The table lists density of states near the Fermi level, volume per atom and Fermi velocity for 11 crystals that contain aluminium, calculated with PBEsol in VASP 6.6.1.

```
crystal  structure  DOS within 0.2 eV of the Fermi level (states/eV per atom)  volume per atom (Å³)  mean Fermi velocity (×10⁵ m/s)
Al2NiCu       P2/m                                                      0.359                  12.7                             6.8
AlCuRu        I4mm                                                      0.976                  12.8                             2.9
NbAlSiC        R3m                                                      0.282                  13.1                             5.9
AlRh3        P-6m2                                                      1.205                  13.6                             3.0
Al3Ir         C2/m                                                      0.309                  14.5                             6.0
Ti2AlCu       Cmmm                                                      1.043                  14.8                             3.0
AlCoRh        Pmmm                                                      0.862                  15.5                             3.9
TiTaAl2     I4/mmm                                                      0.626                  16.0                             4.3
Ti3Al       I4/mmm                                                      1.041                  16.2                             2.1
LiZnAl        P4mm                                                      0.355                  16.6                             9.1
LaAlGe       P-6m2                                                      0.190                  22.8                             3.5
```

Where the Fermi velocity is higher, the density of states near the Fermi level is usually lower. Al2NiCu does not fit this trend. Its Fermi velocity is higher than that of LaAlGe (6.8 ×10⁵ m/s against 3.5 ×10⁵ m/s), yet its density of states near the Fermi level is higher (0.359 states/eV per atom against 0.190 states/eV per atom). The 3 crystals that contain titanium have a mean density of states near the Fermi level of 0.903 states/eV per atom, the others one of 0.567 states/eV per atom.